The table below lists the density of states near the Fermi level, product of resistivity and mean free path, mean nearest-neighbour distance and Drude plasma energy of 8 crystals of two elements, all calculated with RPBE in VASP.

```
crystal  structure  DOS within 0.2 eV of the Fermi level (states/eV per atom)  resistivity × mean free path (×10⁻¹⁶ Ω m²)  mean nearest-neighbour distance (Å)  Drude plasma energy (eV)
LaZn     CsCl type                                                       1.12                                       12.47                               3.3010                     4.404
YZn      CsCl type                                                       1.12                                       11.68                               3.1369                     4.146
CoB      CsCl type                                                       0.45                                       11.39                               2.1594                     4.949
TiN      rock salt                                                       0.44                                        6.15                               2.1382                     7.488
CoSi2     fluorite                                                       0.36                                        9.38                               2.3310                     6.296
TiRu     CsCl type                                                       0.26                                       16.28                               2.6842                     4.562
TiB2        P6/mmm                                                       0.14                                       22.40                               1.9725                     3.600
ZrB2        P6/mmm                                                       0.10                                       23.02                               2.0799                     4.376
```

The table showed a tendency for the mean nearest-neighbour distance to be larger in crystals whose density of states near the Fermi level was higher. Against this tendency, the mean nearest-neighbour distance of CoB (2.1594 Å) was smaller than that of TiRu (2.6842 Å), even though CoB had the higher density of states near the Fermi level (0.45 states/eV per atom against 0.26 states/eV per atom). The largest mean nearest-neighbour distance in the table was found for LaZn, at 3.3010 Å. The smallest mean nearest-neighbour distance was that of TiB2, at 1.9725 Å.